For 11 crystals that contain selenium, the volume per atom and band gap were calculated with PW91 in GPAW. The results are listed in the table below.

```
crystal     structure  volume per atom (Å³)  band gap (eV)
NaLiCu2Se2       P4mm                  18.3          0.278
AgBiSe2        P4/mmm                  25.3          0.000
CdPb2Se3        P-3m1                  27.5          0.481
ZnBeSe2          P3m1                  20.3          2.126
ZrSe2        P4_2/nmc                  24.2          0.463
GaIn3Se4        I-42m                  27.7          0.000
AlGaSe3            Cm                  23.1          0.554
CdHgTeSe         Pmm2                  33.1          0.000
Pb2TeSe        P4/mmm                  32.6          0.168
Pb4TeSe3        Pm-3m                  31.3          0.238
ZnCd2SeS2        P3m1                  25.0          0.593
```

The volume per atom ranges from 18.3 Å³ for NaLiCu2Se2 to 33.1 Å³ for CdHgTeSe. There is a general tendency for the volume per atom to be smaller where the band gap is larger. The tendency does not hold for ZnCd2SeS2 and NaLiCu2Se2. The band gap of ZnCd2SeS2, 0.593 eV, is larger than that of NaLiCu2Se2, 0.278 eV, but its volume per atom, 25.0 Å³, is larger than the 18.3 Å³ of NaLiCu2Se2. The mean volume per atom is 32.3 Å³ for the 3 crystals that contain tellurium and 23.9 Å³ for all others.

With PW91, calculated band gaps usually come out smaller than measured values.